Work function and mean nearest-neighbour distance for a set of films that contain gold

The data cover 7 films that contain gold. For each one the table gives the work function and mean nearest-neighbour distance. We calculated them with PBEsol, using VASP.

```
crystal,crystal structure,film,work function (eV),mean nearest-neighbour distance (Å)
Au5Pd3Pt2(001),–,"12 Å, Pt at the surface",5.7,2.78
Au3Pd2(100),C2/m,4.0 Å,5.2,2.73
CuAu(110),P4/mmm,6.0 Å,5.0,2.64
InAu3(100),I4/mmm,6.2 Å,4.7,2.87
Ag5Au(10-10),–,"7 Å, Au at the surface",4.7,2.82
InAg2Au(11-20),P3m1,7.5 Å,4.3,2.79
TiAu6(111),–,"13 Å, Ti at the surface",3.8,2.68
```

In this table, the mean nearest-neighbour distance says little about the work function. Among these crystals, the mean nearest-neighbour distance of InAu3(100) is largest, at 2.87 Å. The mean nearest-neighbour distance of CuAu(110) is smallest, at 2.64 Å.